### Computed elastic constant C44, Poisson's ratio, mean nearest-neighbour distance and shear modulus of crystals that contain gallium

For 15 crystals that contain gallium we computed the elastic constant C44, Poisson's ratio, mean nearest-neighbour distance and shear modulus at the LDA level in Quantum ESPRESSO 7.5. The results are given in the following table.

```json
[
  {"crystal": "Al5GaN6", "structure": "P31m", "C44 (GPa)": 109.7, "Poisson's ratio": 0.2576, "mean nearest-neighbour distance (Å)": 1.883, "shear modulus (GPa)": 121.54},
  {"crystal": "GaInO3", "structure": "P6_3/mmc", "C44 (GPa)": 97.4, "Poisson's ratio": 0.3249, "mean nearest-neighbour distance (Å)": 1.971, "shear modulus (GPa)": 80.79},
  {"crystal": "GaN", "structure": "wurtzite", "C44 (GPa)": 96.6, "Poisson's ratio": 0.2606, "mean nearest-neighbour distance (Å)": 1.929, "shear modulus (GPa)": 113.30},
  {"crystal": "GaB2P3", "structure": "P3m1", "C44 (GPa)": 79.9, "Poisson's ratio": 0.2236, "mean nearest-neighbour distance (Å)": 2.004, "shear modulus (GPa)": 87.39},
  {"crystal": "ScGaNi2", "structure": "Heusler", "C44 (GPa)": 79.1, "Poisson's ratio": 0.3429, "mean nearest-neighbour distance (Å)": 2.550, "shear modulus (GPa)": 57.35},
  {"crystal": "GaInO3", "structure": "R3c", "C44 (GPa)": 73.1, "Poisson's ratio": 0.3125, "mean nearest-neighbour distance (Å)": 1.961, "shear modulus (GPa)": 82.29},
  {"crystal": "GaP", "structure": "zinc blende", "C44 (GPa)": 70.5, "Poisson's ratio": 0.2453, "mean nearest-neighbour distance (Å)": 2.333, "shear modulus (GPa)": 55.55},
  {"crystal": "Ga2BP3", "structure": "P3m1", "C44 (GPa)": 62.0, "Poisson's ratio": 0.2348, "mean nearest-neighbour distance (Å)": 2.140, "shear modulus (GPa)": 68.40},
  {"crystal": "Ga3As2P", "structure": "I-4m2", "C44 (GPa)": 61.7, "Poisson's ratio": 0.2462, "mean nearest-neighbour distance (Å)": 2.387, "shear modulus (GPa)": 48.71},
  {"crystal": "GaAs", "structure": "zinc blende", "C44 (GPa)": 58.1, "Poisson's ratio": 0.2473, "mean nearest-neighbour distance (Å)": 2.428, "shear modulus (GPa)": 45.66},
  {"crystal": "GaBiO3", "structure": "R3c", "C44 (GPa)": 54.1, "Poisson's ratio": 0.3184, "mean nearest-neighbour distance (Å)": 1.997, "shear modulus (GPa)": 58.30},
  {"crystal": "AlGa2SbP2", "structure": "P3m1", "C44 (GPa)": 36.9, "Poisson's ratio": 0.2665, "mean nearest-neighbour distance (Å)": 2.383, "shear modulus (GPa)": 41.38},
  {"crystal": "AlGaHgS4", "structure": "I-4", "C44 (GPa)": 35.5, "Poisson's ratio": 0.2742, "mean nearest-neighbour distance (Å)": 2.292, "shear modulus (GPa)": 24.29},
  {"crystal": "GaInCdTe4", "structure": "I-4", "C44 (GPa)": 24.8, "Poisson's ratio": 0.2742, "mean nearest-neighbour distance (Å)": 2.663, "shear modulus (GPa)": 18.79},
  {"crystal": "Sc3GaPb", "structure": "Pm-3m", "C44 (GPa)": 22.8, "Poisson's ratio": 0.2456, "mean nearest-neighbour distance (Å)": 2.671, "shear modulus (GPa)": 39.31}
]
```

The mean nearest-neighbour distance and the Poisson's ratio appear unrelated in this table, at least in any clear way. A good pair to compare is GaB2P3 and GaBiO3. Their mean nearest-neighbour distances are close, at 2.004 Å and 1.997 Å, while their Poisson's ratios are well apart, at 0.2236 and 0.3184.